# Crystals of space group R-3 compared by band gaps

We calculated the band gaps of 9 crystals of space group R-3. The method was revPBE, and the runs were done in GPAW. The atoms were not relaxed in these runs. That step had been done before, with PBEsol. The mean atomic mass needs no calculation of this kind. You can read it off the formula.

| crystal | band gap (eV) | mean atomic mass (u) |
|---|---|---|
| Li8ZrO6 | 5.065 | 16.2 |
| CaMgC2O6 | 5.214 | 18.4 |
| Li8HfO6 | 5.579 | 22.0 |
| Si3GeO8 | 2.910 | 23.7 |
| CsSbF6 | 5.424 | 46.1 |
| LaMg2TaO6 | 4.398 | 46.4 |
| LiMo6Se8 | 0.000 | 81.0 |
| Rh3Se8 | 0.000 | 85.5 |
| LiBi6Se8 | 0.000 | 126.2 |

3 of the crystals contain selenium. Their average band gap comes to 0.000 eV. The other crystals average 4.765 eV. The mean atomic mass and the band gap tend to go opposite ways. A higher mean atomic mass usually comes with a smaller band gap. There can be exceptions. Li8HfO6 and Li8ZrO6 break the pattern. The mean atomic mass of Li8HfO6 is higher: 22.0 u against 16.2 u. But its band gap is larger: 5.579 eV against 5.065 eV. Band gaps calculated with revPBE are usually smaller than measured ones.